Comparing band gap, ionisation energy and electron affinity across films that contain indium

The table gives calculated band gap, ionisation energy and electron affinity for 11 films that contain indium. The calculations were done in GPAW at the RPBE level. All crystal structures come from an earlier relaxation with PBE.

| crystal | crystal structure | film | band gap (eV) | ionisation energy (eV) | electron affinity (eV) |
|---|---|---|---|---|---|
| GaInAsN(11-20) | P3m1 | 7.4 Å | 0.3 | 4.597 | 4.28 |
| InCuTe2(11-20) | P3m1 | 4.4 Å | 1.2 | 4.808 | 3.64 |
| GaInN2(11-20) | – | 7 Å, Ga at the surface | 0.8 | 5.545 | 4.70 |
| ScInN2(11-20) | – | 7 Å, Sc at the surface | 1.3 | 3.653 | 2.31 |
| AlIn2AsP2(11-20) | P3m1 | 6.2 Å | 0.7 | 5.105 | 4.38 |
| InN(11-20) | – | 7 Å, In at the surface | 0.6 | 5.219 | 4.62 |
| InAs(10-10) | wurtzite | 3.8 Å | 1.5 | 4.872 | 3.37 |
| InAlN2(11-20) | – | 7 Å, Al at the surface | 1.1 | 5.344 | 4.24 |
| GaInAs2(11-20) | P3m1 | 8.4 Å | 1.2 | 5.051 | 3.86 |
| InCuSeS(11-20) | R3m | 8.0 Å | 0.4 | 4.436 | 4.08 |
| In2O3(0001) | R-3c | 4.9 Å | 1.2 | 5.523 | 4.30 |

In general, the electron affinity and the ionisation energy go up together, although not in every case. GaInAsN(11-20) and GaInAs2(11-20) depart from this pattern. The electron affinity is larger for GaInAsN(11-20) (4.28 eV) than for GaInAs2(11-20) (3.86 eV), yet the ionisation energy of GaInAsN(11-20), at 4.597 eV, is lower than the 5.051 eV found for GaInAs2(11-20). InCuSeS(11-20) and InAs(10-10) also break the pattern: InCuSeS(11-20) has the larger electron affinity (4.08 eV against 3.37 eV), yet its ionisation energy of 4.436 eV is lower than the 4.872 eV of InAs(10-10). Of all the crystals in the table, GaInN2(11-20) has the highest ionisation energy (5.545 eV) and ScInN2(11-20) the lowest (3.653 eV). GaInAsN(11-20) and In2O3(0001) have nearly the same electron affinity (4.28 eV and 4.30 eV), but their ionisation energies are clearly different (4.597 eV and 5.523 eV).